### Comparing refractive index and Young's modulus across crystals that contain germanium

Here, 9 crystals that contain germanium are listed with their refractive index and Young's modulus. Each value was computed with PBE in VASP.

```
crystal           long-wavelength refractive index  Young's modulus (GPa)
Zr2GeO6 (C2)                                 1.686                   21.5
ZrGeO4 (I-4m2)                               2.110                  146.7
Ge2SnO6 (C2)                                 1.815                   42.5
MgZnGe2O6 (R3)                               2.012                  193.8
ZrGeO4 (P4/nbm)                              2.262                  198.5
MgGeN2 (R-3m)                                2.526                  338.6
Hf2SiGeO8 (Immm)                             2.127                  289.8
Ge3N4 (I-43d)                                2.425                  253.4
NaSiGeN3 (Cm)                                2.145                  238.7
```

Of all crystals in the table, MgGeN2 has the highest Young's modulus, at 338.6 GPa. Zr2GeO6 has the lowest Young's modulus, at 21.5 GPa. In most cases, a higher Young's modulus goes with a higher refractive index.

Comparing Hf2SiGeO8 and ZrGeO4 (P4/nbm) shows an exception. The Young's modulus is higher for Hf2SiGeO8 (289.8 GPa) than for ZrGeO4 (P4/nbm) (198.5 GPa). The refractive index, however, is lower for Hf2SiGeO8 (2.127) than for ZrGeO4 (P4/nbm) (2.262). A mean Young's modulus of 148.8 GPa is found for the 6 crystals that contain oxygen. The remaining crystals give a mean of 276.9 GPa.